Calculated density and minimum optical phonon frequency for crystals that contain silicon

This entry holds the density and minimum optical phonon frequency of 12 crystals that contain silicon, as calculated with PBE in CP2K.

| crystal | structure | density (g/cm³) | min. optical phonon at Γ (cm⁻¹) |
|---|---|---|---|
| TiNbSi2 | Pmmm | 5.3 | -74.0 |
| NiAuSi4 | P4/mmm | 6.4 | 36.8 |
| Cd7Si | P4/mmm | 7.6 | 40.2 |
| Si4Ge5Sn | Cm | 4.2 | 56.0 |
| SiGe7 | Amm2 | 4.7 | 58.7 |
| Si3GeSn2 | I-4m2 | 4.2 | 64.7 |
| HgSiPN | P3m1 | 6.4 | 66.3 |
| HfSi2SnO8 | Immm | 6.5 | 66.7 |
| Si4SnC5 | R3m | 4.2 | 103.8 |
| OsSi | P2_13 | 13.3 | 125.9 |
| ZrHfSi2O8 | I-4m2 | 5.7 | 135.6 |
| ZrSiC2 | P-4m2 | 4.4 | 224.9 |

Among the 3 crystals that contain germanium, the mean density is 4.4 g/cm³, compared with 6.6 g/cm³ for the remaining ones. Sorting by density does not bring the minimum optical phonon frequencies into any recognisable order. With PBE, calculated volumes tend to be slightly larger than measured ones. The densities are therefore slightly too low. The phonon frequencies in the table follow the usual convention, with imaginary frequencies written as negative numbers. If one is present, this form of the structure is not stable.